### Poisson's ratio, elastic constant C13 and Debye temperature of elemental crystals

The table lists Poisson's ratio, elastic constant C13 and Debye temperature for 8 elemental crystals. All values were calculated with PET-OMat-S in UPET.

```
crystal,Poisson's ratio,C13 (GPa),elastic Debye temperature (K)
Pt (hcp),0.44,212.8,161.02
Cu (hcp),0.35,92.1,340.85
Ni (hcp),0.33,127.0,442.15
Te (P3_221),0.29,20.5,141.22
Sc (hcp),0.29,33.1,325.22
Y (hcp),0.27,23.0,209.74
Y (P6_3/mmc),0.26,19.2,217.92
Co (hcp),0.24,65.6,479.08
```

- There is a tendency here. Crystals with a higher elastic constant C13 usually have a higher Poisson's ratio.
- An example that breaks the trend is Co, whose elastic constant C13 of 65.6 GPa is higher than the 20.5 GPa of Te, but whose Poisson's ratio of 0.24 is lower than the 0.29 of Te.
- The Poisson's ratio of Pt is 0.44, the highest here. The Poisson's ratio of Co is 0.24, the lowest here.